# Films that contain aluminium compared by electron affinity and minimum direct gap

The table lists electron affinity and minimum direct gap for 13 films that contain aluminium. All values were calculated with PBE+D3 in GPAW. The structures were relaxed beforehand with PBE.

| crystal | crystal structure | film | electron affinity (eV) | minimum direct gap (eV) |
|---|---|---|---|---|
| AlGaSbAs(11-20) | P3m1 | 6.3 Å | 4.326 | 0.9 |
| Al6As5P(010) | Cm | 12.1 Å | 4.312 | 1.6 |
| AlGa2As2N(010) | Imm2 | 7.7 Å | 4.251 | 0.2 |
| AlGaSbP(11-20) | R3m | 8.3 Å | 4.058 | 1.2 |
| AlInSbP(11-20) | P3m1 | 8.5 Å | 3.772 | 1.3 |
| Al2SbAs(11-20) | R3m | 4.2 Å | 3.467 | 1.9 |
| AlH3(11-20) | R-3c | 4.5 Å | 3.381 | 3.1 |
| AlGaO3(0001) | R-3 | 4.5 Å | 3.242 | 2.7 |
| AlB3N4(11-20) | P3m1 | 6.8 Å | 3.114 | 2.3 |
| Al2PN(11-20) | P3m1 | 3.5 Å | 3.069 | 2.7 |
| AlN(10-10) | P6_3/mmc | 8.6 Å | 3.010 | 1.7 |
| Al5GaN6(10-10) | P31m | 14.1 Å | 2.939 | 2.9 |
| Al2O3(0001) | R-3c | 13.1 Å | 1.753 | 4.8 |

The electron affinity and the minimum direct gap tend to move in opposite directions. Crystals with a larger electron affinity mostly have a smaller minimum direct gap. Compare AlH3(11-20) with AlN(10-10). The electron affinity of AlH3(11-20) is larger, at 3.381 eV against 3.010 eV. The minimum direct gap of AlH3(11-20) is larger, at 3.1 eV against 1.7 eV. This breaks the trend. The largest electron affinity belongs to AlGaSbAs(11-20), at 4.326 eV. The smallest belongs to Al2O3(0001), at 1.753 eV.